# Crystals of three elements: longitudinal speed of sound and density

For 14 crystals of three elements, we calculated the longitudinal speed of sound and density with PET-OMat-S as implemented in UPET 0.3.1.

```
crystal            longitudinal speed of sound (km/s)  density (g/cm³)
Zr3Ti2N5 (Immm)                                   8.1              6.5
Cu2AgRh (Pmm2)                                    4.4              9.9
VWN2 (C2/c)                                       7.6             11.5
Ga5As4P (I-4)                                     4.9              4.9
NbV3O8 (Cmmm)                                     8.6              4.7
In5BiSb4 (Cm)                                     3.0              5.7
AlCu12Sn3 (P-6m2)                                 4.4              8.5
WSiC2 (P6_3mc)                                    6.3              8.4
KNa2N9 (C2/m)                                     4.4              1.7
NiCu5Sn6 (R-3)                                    3.9              7.9
CaZn3Ga (I4mm)                                    4.0              5.2
GaHgRe2 (P4/mmm)                                  2.3             16.1
Co2NiPd (Pmm2)                                    5.3              9.7
In4Sb3P (Pmm2)                                    3.6              5.3
```

We find no clear link between the longitudinal speed of sound and the density in this set. Across the table, the density spans from 1.7 g/cm³ for KNa2N9 up to 16.1 g/cm³ for GaHgRe2.